Values of mean nearest-neighbour distance and surface energy are given for 7 films with (110) faces. They were obtained from PET-OMAD-S calculations run in UPET.

```
crystal         crystal structure    film  mean nearest-neighbour distance (Å)  surface energy (J/m²)
Nb6C5(110)                   C2/m  13.5 Å                                2.103                   2.79
HfRu(110)               CsCl type   9.2 Å                                2.702                   2.33
GaN(110)                rock salt   4.5 Å                                2.059                   2.08
WMoSi2Ge2(110)               P4mm   7.0 Å                                2.574                   1.95
Au(110)                       fcc  11.4 Å                                2.808                   1.22
CdAg(110)               CsCl type  14.1 Å                                2.872                   0.86
Li3Hg(110)                  Fm-3m   4.6 Å                                2.796                   0.55
```

Crystals with a higher surface energy tend to have a smaller mean nearest-neighbour distance. The trend does not hold for Nb6C5(110) relative to GaN(110): surface energy 2.79 J/m² against 2.08 J/m², mean nearest-neighbour distance 2.103 Å against 2.059 Å. The crystal with the higher surface energy thus has the larger mean nearest-neighbour distance. Extremes of mean nearest-neighbour distance: maximum 2.872 Å (CdAg(110)), minimum 2.059 Å (GaN(110)).